Calculated mean nearest-neighbour distance, formation energy and density for crystals of space group Pm-3m

This memo reports mean nearest-neighbour distance, formation energy and density for 7 crystals of space group Pm-3m. All values come from PBE calculations in VASP 6.6.1.

| crystal | mean nearest-neighbour distance (Å) | formation energy (eV/atom) | density (g/cm³) |
|---|---|---|---|
| ScHf3N4 | 2.262 | -1.84 | 11.41 |
| Ba7CaPb8O24 | 2.347 | -1.64 | 7.71 |
| Lu4Se3S | 2.786 | -1.63 | 9.30 |
| Mg3ZnS4 | 2.598 | -1.19 | 3.16 |
| Ag4BrCl3 | 2.835 | -0.43 | 5.63 |
| V3CdN | 2.177 | -0.37 | 7.14 |
| Zn8Ag7Au | 2.753 | -0.07 | 9.48 |

In this set the formation energy does not follow the mean nearest-neighbour distance in any clear way. The mean nearest-neighbour distance ranges from 2.177 Å for V3CdN up to 2.835 Å for Ag4BrCl3. PBE usually gives volumes slightly larger than measured ones, and so densities slightly too low.